Crystals that contain barium: mean nearest-neighbour distance, formation energy and density

This entry collects mean nearest-neighbour distance, formation energy and density of 9 crystals that contain barium. We calculated everything with SevenNet-0, using SevenNet 0.13.0. Mean atomic mass comes straight from the formula, not from the calculations.

```
crystal         structure  mean atomic mass (u)  mean nearest-neighbour distance (Å)  formation energy (eV/atom)  density (g/cm³)
Ba2SrCaCu4Bi4        C2/m                124.37                                2.967                     -0.5466             7.13
Rb2BaSrBr6         P2_1/c                 87.53                                3.192                     -2.1348             3.44
Ba3SO2             I4/mmm                 79.34                                2.736                     -2.2939             4.96
BaNbMnP2            I-4m2                 69.42                                2.634                     -0.7372             5.60
Ba3Zr2S7           I4/mmm                 68.24                                2.716                     -1.8770             4.14
BaRu2PbO6          P4/mmm                 64.27                                2.170                     -1.3485             8.13
Ba2TiSnO6            Amm2                 53.72                                2.145                     -2.6889             6.30
BaSrTiNbO6           Pmmm                 46.17                                2.191                     -2.9768             5.73
Ba3CaMg2B3O9F3         R3                 34.96                                1.777                     -3.0107             3.98
```

- There is a general tendency for a higher formation energy to come with a higher mean atomic mass.
- BaRu2PbO6 and Ba3SO2 don't fit this. The formation energy of BaRu2PbO6 is higher (-1.3485 eV/atom vs. -2.2939 eV/atom), but its mean atomic mass of 64.27 u is lower than the 79.34 u of Ba3SO2.
- Same story for BaNbMnP2 versus Rb2BaSrBr6. The formation energy of BaNbMnP2 is higher, -0.7372 eV/atom compared with -2.1348 eV/atom, but its mean atomic mass is lower, at 69.42 u against 87.53 u for Rb2BaSrBr6.
- Splitting the table: the 5 crystals that contain oxygen average -2.4638 eV/atom in formation energy, the rest -1.3239 eV/atom.
- The formation energy of Ba2SrCaCu4Bi4 is highest in the table at -0.5466 eV/atom, while that of Ba3CaMg2B3O9F3 is lowest at -3.0107 eV/atom.